## Calculated minimum direct gap and mean nearest-neighbour distance for single layers

The data cover 14 single layers. For each one the table gives the minimum direct gap and mean nearest-neighbour distance. We calculated them with PBEsol, using CP2K 2026.2.

```
crystal     minimum direct gap (eV)  mean nearest-neighbour distance (Å)
Sn2BiPCl2                      0.34                               2.4794
Pb2SeS                         1.27                               2.7577
LuNbBr2N2                      0.77                               2.2889
ScNbBr2N2                      0.77                               2.2541
WMoO6                          1.95                               1.7773
AlN                            4.14                               1.8039
Hf2TiSe3S3                     0.19                               2.5166
W2SeS3                         1.87                               2.4200
Cd2SeS                         1.64                               2.6874
HfS2                           2.05                               2.5300
TaReSe2S2                      1.42                               2.4349
Mo2SeS3                        1.73                               2.4169
SnSe2                          1.06                               2.7500
CrS2                           0.97                               2.2722
```

Among these crystals, the mean nearest-neighbour distance of Pb2SeS is largest, at 2.7577 Å. The mean nearest-neighbour distance of WMoO6 is smallest, at 1.7773 Å. In this table, the mean nearest-neighbour distance says little about the minimum direct gap. Hf2TiSe3S3 and HfS2 have nearly the same mean nearest-neighbour distance (2.5166 Å and 2.5300 Å). Their minimum direct gap differs clearly: 0.19 eV against 2.05 eV.